# Crystals that contain tantalum compared by mean nearest-neighbour distances

The table below lists the mean nearest-neighbour distances of 13 crystals that contain tantalum, calculated with PBE in VASP. The column for the mean atomic mass requires no calculation, as it is given by the formula of each crystal.

| crystal | structure | mean nearest-neighbour distance (Å) | mean atomic mass (u) |
|---|---|---|---|
| TaNb3O10 | Pm | 1.8597 | 44 |
| KLiTa2O6 | R3m | 2.0238 | 50 |
| TaNbGa2N4 | P-6m2 | 2.1466 | 59 |
| ZrTa2MoSi8 | C222 | 2.5573 | 64 |
| Ba3Ta2CdO9 | P-3m1 | 2.1995 | 69 |
| TaBi2SbO8 | Pmmm | 2.0647 | 71 |
| ZrTaCN | R3m | 2.2410 | 75 |
| TaW2Mo3C6 | P3m1 | 2.2008 | 76 |
| TaSi2 | Cmcm | 2.5315 | 79 |
| Ta4N5 | I4/m | 2.1166 | 88 |
| HfTaFe4 | P6_3mc | 2.5578 | 97 |
| ZrTaSe2 | P-6m2 | 2.6306 | 108 |
| Ta3Nb4W2Mo | Amm2 | 2.7816 | 138 |

The table suggests that the mean nearest-neighbour distance generally follows the mean atomic mass: crystals whose mean atomic mass is higher mostly have a mean nearest-neighbour distance that is larger too. Ta4N5 is one case that doesn't fit. Its mean atomic mass of 88 u is higher than the 64 u of ZrTa2MoSi8. Its mean nearest-neighbour distance of 2.1166 Å is smaller than the 2.5573 Å of ZrTa2MoSi8.